Calculated Poisson's ratio and transverse speed of sound for crystals that contain titanium

The following table contains calculated values: the Poisson's ratio and transverse speed of sound of 18 crystals that contain titanium, obtained with SevenNet-l3i5 in SevenNet.

```
crystal      structure  Poisson's ratio  transverse speed of sound (km/s)
TiO2            P3_121           0.4327                               2.0
HfTiMo2           P2/m           0.4231                               1.6
TiNbO4            Imm2           0.4043                               2.6
Ti3WO8            C222           0.4016                               2.6
TiTa2Nb2N5        C2/m           0.3833                               2.6
TiTaAl4           Amm2           0.3557                               2.6
TiGeC2            P3m1           0.3493                               3.5
ZrTiSi2N4O2         P1           0.3292                               3.5
TiSiN2O           P2_1           0.3290                               3.9
Hf2TiMoSi4          Pm           0.3170                               3.0
ZrTiO2             P-6           0.3166                               3.7
TiCr2Ge6          C222           0.3100                               2.7
TiSnPb2O6         P4mm           0.2912                               2.4
Ti2NbVGe8         C222           0.2839                               2.9
Ti3V3Al2C4        P3m1           0.2838                               4.2
TiTa2Cr2C5      I4/mmm           0.2642                               4.0
Sr2TiGeO6        Fm-3m           0.2503                               4.3
Hf2TiC2N         P-3m1           0.2394                               3.8
```

The transverse speed of sound and the Poisson's ratio tend to move in opposite directions: where the transverse speed of sound is higher, the Poisson's ratio is usually lower. Not every pair follows this pattern. For TiGeC2 the transverse speed of sound is 3.5 km/s and for TiSnPb2O6 it is 2.4 km/s, so TiGeC2 has the higher transverse speed of sound, yet the Poisson's ratio of TiGeC2, 0.3493, is higher than the 0.2912 of TiSnPb2O6. A further exception is found when TiSiN2O is compared with Ti2NbVGe8: TiSiN2O has the higher transverse speed of sound (3.9 km/s against 2.9 km/s), yet its Poisson's ratio is higher than that of Ti2NbVGe8 (0.3290 against 0.2839).